Each row of the table below is one of 14 bromine-doped crystals. The columns give the change in volume per atom and substitution energy, which we calculated with SevenNet-l3i5 in SevenNet.

| crystal | crystal structure | defect | change in volume (%) | substitution energy (eV) |
|---|---|---|---|---|
| CaTe | rock salt | Br-doped, cell of 32 atoms | −0.419 | −0.844 |
| Na3Ag2Cl5 | R-3m | Br-doped, cell of 30 atoms | 1.197 | 0.444 |
| ZnCd5Te5Se | P3m1 | Br-doped, cell of 36 atoms | 0.134 | −0.468 |
| MgO2 | Pa-3 | Br-doped, cell of 48 atoms | 2.531 | 2.579 |
| MgZnO2 | P3m1 | Br-doped, cell of 36 atoms | 4.194 | 2.402 |
| Mg4TeSe3 | R3m | Br-doped, −3% biaxial strain in the (0001) plane, cell of 32 atoms | 0.570 | 0.233 |
| CsCl | CsCl type | Br-doped, cell of 32 atoms | 0.890 | 0.262 |
| CdO | rock salt | Br-doped, cell of 32 atoms | 4.447 | 2.758 |
| LiNbO2 | P6_3/mmc | Br-doped, cell of 32 atoms | 35.669 | 5.278 |
| RuO2 | P4_2/mnm | Br-doped, cell of 24 atoms | 3.174 | 2.944 |
| Mg2SeS | P3m1 | Br-doped, cell of 32 atoms | 0.608 | 0.047 |
| ZnS | wurtzite | Br-doped, cell of 36 atoms | 1.542 | 0.335 |
| NiPS | P2_13 | Br-doped, cell of 24 atoms | 1.552 | 1.049 |
| GaN | zinc blende | Br-doped, cell of 32 atoms | 5.661 | 3.198 |

Looking down the change in volume per atom column, we found the largest value for Br-doped LiNbO2 (35.669 %) and the smallest for Br-doped CaTe (−0.419 %). When we sorted the crystals by substitution energy, the change in volume per atom mostly rose along with it: where the substitution energy was higher, the change in volume per atom was usually larger too.

The trend did not hold for every pair. Br-doped Na3Ag2Cl5 had the higher substitution energy (0.444 eV against 0.335 eV), yet its change in volume per atom (1.197 %) was smaller than that of Br-doped ZnS (1.542 %). Among the crystals, 5 contain oxygen. Their mean change in volume per atom was 10.003 %, while the others had a mean change in volume per atom of 1.304 %.

All defects were treated as neutral, and their energies were given for atoms exchanged with the pure elements.